**Calculated work function and surface energy of films with (100) faces**

The table below lists the work function and surface energy of 8 films with (100) faces, all calculated with PBE in GPAW 26.7.0.

```
crystal,crystal structure,film,work function (eV),surface energy (J/m²)
TiSi(100),Cmmm,14.5 Å,3.823,1.574
YScPb(100),I4/mmm,4.5 Å,3.319,1.078
CoPdO2(100),R-3m,7.2 Å,4.895,1.033
HfCo2Si2(100),I4/mmm,7.5 Å,4.584,2.565
RuTe2(100),Pnnm,10.7 Å,4.515,1.276
YSi(100),Cmcm,6.4 Å,3.724,1.609
HfTiN2(100),P4/nmm,9.4 Å,3.462,2.480
CoMo2S4(100),C2/m,11.3 Å,3.839,2.271
```

Of the crystals listed, HfCo2Si2(100) has the highest surface energy, 2.565 J/m², and CoPdO2(100) the lowest, 1.033 J/m². The work function does not follow the surface energy in any recognisable way here.